For 13 crystals that contain mercury I computed the Poisson's ratio, bulk modulus, longitudinal speed of sound and Debye temperature with PET-OMat-S+D3(BJ) in UPET. The table gives the results.

```
crystal        structure  Poisson's ratio  bulk modulus (GPa)  longitudinal speed of sound (km/s)  elastic Debye temperature (K)
Cd2Hg2Te3Se           Cm           0.3695                  40                               2.876                          136.3
ZnHg3Se4              Cm           0.3674                  48                               3.005                          152.6
Cd4HgTe2Se3           Cm           0.3720                  45                               3.169                          152.7
MgCd6Hg5Te6S6       P31m           0.3742                  46                               3.177                          154.2
Cd3HgTe2SeS           Cm           0.3558                  42                               3.114                          157.6
Zn2Hg3Te4Se           Cm           0.3374                  44                               3.032                          159.8
CdHg5S6             P31m           0.3748                  56                               3.304                          167.9
CdHg2S3           Cmc2_1           0.3772                  57                               3.419                          172.8
Mg2Hg2Se3S          Fmm2           0.3748                  50                               3.506                          176.4
Mg5Cd6HgTe6S6       P31m           0.3708                  44                               3.597                          178.4
ZnHgSe2               Cm           0.3489                  53                               3.374                          183.8
Cu2HgSiTe4          Aem2           0.3437                  54                               3.485                          188.5
ZnBeCdHgS4            Cm           0.3487                  67                               4.327                          254.2
```

Of all entries, ZnBeCdHgS4 shows the highest Debye temperature, at 254.2 K, while the lowest Debye temperature belongs to Cd2Hg2Te3Se, at 136.3 K. Most crystals with a higher Debye temperature also have a higher longitudinal speed of sound.

Compared with Cd4HgTe2Se3, Zn2Hg3Te4Se has a higher Debye temperature (159.8 K against 152.7 K) and still a longitudinal speed of sound that is lower (3.032 km/s against 3.169 km/s). For the 7 crystals that contain selenium, the Debye temperature averages 159.9 K, while the others average 186.0 K. Whether every crystal here can be made is not something these calculations show. Some of them exist only on paper.